Platinum-doped crystals: calculated change in volume per atom, distance to the site's neighbours and substitution energy

Calculations with SevenNet-0, run in SevenNet 0.13.0, gave the change in volume per atom, distance to the site's neighbours and substitution energy of 9 platinum-doped crystals, which are listed in the table.

```json
[
  {"crystal": "InAgS2", "crystal structure": "I-42d", "defect": "Pt-doped, cell of 32 atoms", "change in volume (%)": -0.887, "mean distance to neighbours (Å)": 2.3978, "substitution energy (eV)": 0.615},
  {"crystal": "PdPb2", "crystal structure": "I4/mcm", "defect": "Pt-doped, cell of 24 atoms", "change in volume (%)": 0.119, "mean distance to neighbours (Å)": 3.0008, "substitution energy (eV)": 0.243},
  {"crystal": "GdPd2P2", "crystal structure": "I4/mmm", "defect": "Pt-doped, cell of 25 atoms", "change in volume (%)": 0.246, "mean distance to neighbours (Å)": 2.4691, "substitution energy (eV)": 0.166},
  {"crystal": "IrRu", "crystal structure": "R-3m", "defect": "Pt-doped, cell of 32 atoms", "change in volume (%)": 0.718, "mean distance to neighbours (Å)": 2.7715, "substitution energy (eV)": 0.125},
  {"crystal": "NiRu", "crystal structure": "R-3m", "defect": "Pt-doped, cell of 32 atoms", "change in volume (%)": 1.077, "mean distance to neighbours (Å)": 2.6806, "substitution energy (eV)": -0.167},
  {"crystal": "FeNi3", "crystal structure": "I4/mmm", "defect": "Pt-doped, cell of 32 atoms", "change in volume (%)": 1.272, "mean distance to neighbours (Å)": 2.5665, "substitution energy (eV)": 0.407},
  {"crystal": "Nb2MnCoSb2", "crystal structure": "R3m", "defect": "Pt-doped, cell of 24 atoms", "change in volume (%)": 1.967, "mean distance to neighbours (Å)": 2.7402, "substitution energy (eV)": -0.299},
  {"crystal": "NbCo6Mo", "crystal structure": "P-6m2", "defect": "Pt-doped, cell of 24 atoms", "change in volume (%)": 2.188, "mean distance to neighbours (Å)": 2.6225, "substitution energy (eV)": -0.504},
  {"crystal": "TiCo2", "crystal structure": "cubic Laves", "defect": "Pt-doped, cell of 24 atoms", "change in volume (%)": 2.751, "mean distance to neighbours (Å)": 2.4542, "substitution energy (eV)": -0.589}
]
```

Across the table, the change in volume per atom was generally smaller for crystals whose substitution energy was higher. Against this tendency, Pt-doped FeNi3 had a higher substitution energy than Pt-doped GdPd2P2 (0.407 eV against 0.166 eV) but a change in volume per atom that was larger (1.272 % against 0.246 %). Pt-doped InAgS2 gave the highest substitution energy of all the crystals listed (0.615 eV), and Pt-doped TiCo2 gave the lowest substitution energy (-0.589 eV). Averaged over the 3 crystals that contain cobalt, the substitution energy was -0.464 eV. For the other crystals, the mean was 0.231 eV.